The following table holds calculated density of states near the Fermi level and mean nearest-neighbour distance for 15 films with (10-11) faces. We run all calculations with PBEsol in the unnamed plane-wave code.

```
crystal            crystal structure                     film  DOS within 0.2 eV of the Fermi level (states/eV per atom)  mean nearest-neighbour distance (Å)
Al3In2B10(10-11)                   –  10 Å, In at the surface                                                        0.1                               1.9106
Zr13Sn2O10(10-11)                  –  12 Å, Sn at the surface                                                        0.3                               2.1767
NbB2(10-11)                   P6/mmm                   16.6 Å                                                        0.3                               1.9724
IrRu(10-11)                    P-3m1                    9.1 Å                                                        1.3                               2.5738
Zr3O2(10-11)                    R-3c                   11.5 Å                                                        0.5                               2.1839
Ta6Al7(10-11)                      –  13 Å, Al at the surface                                                        0.6                               2.6292
MgB2(10-11)                   P6/mmm                    8.5 Å                                                        0.3                               1.9226
Ti(10-11)                     P6/mmm                   15.9 Å                                                        1.3                               2.6417
Mo10S2O13(10-11)                   –   10 Å, S at the surface                                                        0.4                               2.0342
Ni(10-11)                       R-3m                   10.5 Å                                                        1.8                               2.4121
AlGaFe3(10-11)                  R-3m                   12.5 Å                                                        0.8                               2.4098
Ag(10-11)                   P6_3/mmc                   11.4 Å                                                        0.3                               2.8217
ThCu2(10-11)                       –  10 Å, Cu at the surface                                                        0.8                               2.6138
TiB2(10-11)                   P6/mmm                   12.1 Å                                                        0.2                               1.9215
Pt3Ru2(10-11)                   R-3m                    9.4 Å                                                        1.3                               2.6197
```

Most crystals that have a larger mean nearest-neighbour distance also show a higher density of states near the Fermi level. The tendency does not hold for Ag(10-11) and Ni(10-11). With 2.8217 Å against 2.4121 Å, Ag(10-11) has the larger mean nearest-neighbour distance, yet its density of states near the Fermi level (0.3 states/eV per atom) is lower than that of Ni(10-11) (1.8 states/eV per atom).

The mean nearest-neighbour distance ranges from 1.9106 Å for Al3In2B10(10-11) to 2.8217 Å for Ag(10-11). Ta6Al7(10-11) and Ti(10-11) have nearly the same mean nearest-neighbour distance (2.6292 Å and 2.6417 Å), but clearly different densities of states near the Fermi level (0.6 states/eV per atom and 1.3 states/eV per atom).